**Longitudinal speed of sound, bulk modulus and Debye temperature across crystals that contain nickel**

Values for longitudinal speed of sound, bulk modulus and Debye temperature of 19 crystals that contain nickel come from EAM calculations run in LAMMPS 22 Jul 2025.

```
crystal             longitudinal speed of sound (km/s)  bulk modulus (GPa)  elastic Debye temperature (K)
Ta8Co3Ni (P422)                                  3.916              162.12                         244.42
Fe3CoNiPt (Amm2)                                 4.299              158.59                         276.77
NiAg2Pd (Pmmm)                                   4.350              142.54                         269.96
CoNiPt (Imm2)                                    4.409              204.77                         290.99
Ni2PdPt (P4mm)                                   4.427              189.73                         295.08
Ni2PdPt (Pmmm)                                   4.466              196.77                         291.32
Fe2Ni3Pd3 (Pm)                                   4.572              150.89                         295.75
Fe5Ni4Pt (Pmmm)                                  4.579              148.70                         324.48
Fe8Co4NiPd3 (Pmm2)                               4.817              150.48                         321.03
CoNi2Pd (P4/mmm)                                 4.879              156.35                         348.97
Fe2CoNi (Pmmm)                                   4.911              140.30                         349.77
Fe3CoNi2 (C2/m)                                  4.929              139.58                         356.23
FeCoNiCu (Pmn2_1)                                4.976              138.86                         377.08
Co10NiAg (P3m1)                                  5.245              168.72                         375.88
TiNiWMo (F-43m)                                  5.254              189.80                         359.18
Fe3Co2Ni7 (Pmm2)                                 5.343              159.51                         411.21
CoNi2Cu (C2/m)                                   5.485              167.38                         433.49
AlNi3 (Cu3Au type)                               6.045              184.55                         457.39
Al2CoNi (P2_1)                                   6.732              175.75                         514.97
```

CoNiPt has the highest bulk modulus (204.77 GPa), FeCoNiCu the lowest (138.86 GPa). I see no consistent link between the bulk modulus and the longitudinal speed of sound in these data. The bulk modulus of Ta8Co3Ni and Fe3Co2Ni7 is nearly the same, 162.12 GPa vs 159.51 GPa, while the longitudinal speed of sound is 3.916 km/s vs 5.343 km/s. The bulk modulus averages 148.36 GPa over the 8 crystals that contain iron and 176.23 GPa over the rest.